Calculations with RPBE, performed in PySCF, provide the band gaps of the 14 crystals that contain tellurium gathered in the following table. All calculations start from crystal structures that were first relaxed with PBEsol. Unlike the other columns, the mean atomic mass is fixed by the formula and needs no calculation.

| crystal | structure | band gap (eV) | mean atomic mass (u) |
|---|---|---|---|
| K2Te | antifluorite | 2.46 | 68.60 |
| CaTe | rock salt | 1.82 | 83.84 |
| CaPbTe2 | R-3m | 1.52 | 125.62 |
| PbTe | P6_3/mmc | 1.04 | 167.40 |
| CdTe | zinc blende | 0.84 | 120.00 |
| PbTe | rock salt | 0.74 | 167.40 |
| CaYScTe2Se2 | P2/m | 0.60 | 83.87 |
| BiSbTe3 | Pnma | 0.32 | 142.71 |
| PbTe | CsCl type | 0.00 | 167.40 |
| PbTe | Cmcm | 0.00 | 167.40 |
| TaTeO | Pmn2_1 | 0.00 | 108.18 |
| CdHgTeS | P3m1 | 0.00 | 118.16 |
| NbTeO | Pmn2_1 | 0.00 | 78.83 |
| TaNbTe8 | P422 | 0.00 | 129.47 |

Knowing the mean atomic mass of a crystal in this set says little about its band gap. A similar mean atomic mass does not guarantee a similar band gap. For CaTe and CaYScTe2Se2, the mean atomic masses are 83.84 u and 83.87 u, while the band gaps are 1.82 eV and 0.60 eV. The mean band gap is 1.31 eV among the 3 crystals that contain calcium and 0.49 eV among the remaining ones.